The table below lists the density, lattice parameter c and elastic constant C13 of 14 crystals of space group P-31m, all of which I calculated with PET-OMAD-S in UPET 0.3.1.

| crystal | density (g/cm³) | c (Å) | C13 (GPa) |
|---|---|---|---|
| AuPd2Te6 | 8.93 | 4.9479 | 57.6 |
| Ta2PbO6 | 8.54 | 5.2852 | 56.7 |
| Nb6C5N | 8.05 | 5.3780 | 155.7 |
| BaW2O6 | 7.31 | 5.5104 | 65.4 |
| HgAs2O6 | 7.04 | 4.9811 | 72.8 |
| PbSb2O6 | 6.84 | 5.3671 | 56.4 |
| PbAs2O6 | 6.45 | 5.4819 | 63.1 |
| Nb2PbO6 | 6.32 | 5.2562 | 54.2 |
| SrSb2O6 | 5.41 | 5.3668 | 49.7 |
| Li2HfF6 | 5.18 | 4.6137 | 41.5 |
| SrAs2O6 | 4.84 | 5.4292 | 55.5 |
| MgSn2Br6 | 4.47 | 6.3093 | 27.8 |
| Li2NbF6 | 3.78 | 4.5947 | 46.2 |
| Li2ZrF6 | 3.66 | 4.6419 | 41.3 |

- Of the crystals listed, Nb6C5N has the highest elastic constant C13, 155.7 GPa, and MgSn2Br6 the lowest, 27.8 GPa.
- On the whole, the elastic constant C13 is higher where the density is higher.
- The elastic constant C13 of AuPd2Te6 is lower than that of HgAs2O6 (57.6 GPa against 72.8 GPa), even though AuPd2Te6 has the higher density (8.93 g/cm³ against 7.04 g/cm³).
- Taking only the 3 crystals that contain niobium, I get a mean elastic constant C13 of 85.4 GPa. For the rest the mean is 53.4 GPa.